This section looks at 6 crystals that contain tungsten. For each of them, the effective electron mass, effective hole mass, bulk modulus and elastic constant C11 were calculated with GFN1-xTB, using tblite 0.8.0.

\begin{tabular}{lrrrrr}
\hline
crystal & structure & electron mass (mₑ) & hole mass (mₑ) & bulk modulus (GPa) & C11 (GPa) \\
\hline
W2Mo2TeS7 & P3m1 & 0.9 & 0.7 & 65 & 190 \\
W2SeS3 & P3m1 & 0.6 & 0.7 & 62 & 200 \\
WSeS & P6\_3mc & 0.6 & 0.7 & 60 & 195 \\
W2Mo2SeS7 & P3m1 & 0.9 & 0.8 & 58 & 176 \\
W2Se3S & P-3m1 & 0.7 & 0.7 & 57 & 188 \\
WSe2 & P6\_3/mmc & 0.6 & 0.8 & 55 & 183 \\
\hline
\end{tabular}

In most cases, a crystal with a higher elastic constant C11 has a smaller effective hole mass. Looking at the elastic constant C11, the two ends of the range are W2SeS3 with 200 GPa and W2Mo2SeS7 with 176 GPa.